We consider here 6 crystals that contain iodine, whose maximum atomic spin moment and mean nearest-neighbour distance were computed with PBE in SIESTA and are listed in the table that follows.

\begin{tabular}{lrr}
\hline
crystal & max. spin moment of an atom (μB) & mean nearest-neighbour distance (Å) \\
\hline
CsMnI3 (P6\_3/mmc) & 4.565 & 3.160 \\
MnTl2CoI6 (P-3m1) & 4.350 & 3.005 \\
Cs2Fe2I3Cl3 (Cm) & 3.523 & 2.842 \\
MgVPI (P4/mmm) & 3.001 & 2.776 \\
CoPtAsI (P3m1) & 0.366 & 2.535 \\
Ba2CuI2Cl4 (I4/mmm) & 0.000 & 2.681 \\
\hline
\end{tabular}

On the whole, crystals with a larger mean nearest-neighbour distance also have a larger maximum atomic spin moment, though the tendency is not without exceptions. Compare Ba2CuI2Cl4 with CoPtAsI: the mean nearest-neighbour distance is larger for Ba2CuI2Cl4 (2.681 Å, against 2.535 Å), whereas the maximum atomic spin moment is smaller (0.000 μB, against 0.366 μB). Of the crystals in the table, CsMnI3 has the largest mean nearest-neighbour distance, at 3.160 Å, and CoPtAsI the smallest, at 2.535 Å.

Whether each of these crystals can be prepared is not something these calculations can establish, and a number of them exist only in theory.